**Substitution energy, change in volume per atom and distance to the site's neighbours computed for carbon-doped crystals**

For 7 carbon-doped crystals, the table gives the substitution energy, change in volume per atom and distance to the site's neighbours as calculated in UPET at the PET-OMat-S level.

```
crystal  crystal structure                     defect  substitution energy (eV)  change in volume (%)  mean distance to neighbours (Å)
ZnTe           zinc blende  C-doped, cell of 32 atoms                     5.280                  -1.6                             2.47
HfP               P6_3/mmc  C-doped, cell of 32 atoms                     0.902                  -1.8                             2.36
SiSn7                P-43m  C-doped, cell of 32 atoms                     2.577                  -2.9                             2.31
TaNbN2                 P-6  C-doped, cell of 36 atoms                     1.674                   0.2                             2.16
Zn3BN3              P4/mmm  C-doped, cell of 28 atoms                     1.996                   0.5                             2.12
Mo3B2               P4/mbm  C-doped, cell of 30 atoms                     1.776                  -0.4                             2.08
SiGe                  P2/m  C-doped, cell of 24 atoms                     1.796                  -5.5                             2.07
```

The distance to the site's neighbours is largest for C-doped ZnTe, at 2.47 Å, and smallest for C-doped SiGe, at 2.07 Å. Knowing the substitution energy of a crystal in this table tells little about its distance to the site's neighbours. Each defect is neutral, and its energy is taken relative to the pure elements, with which atoms are exchanged.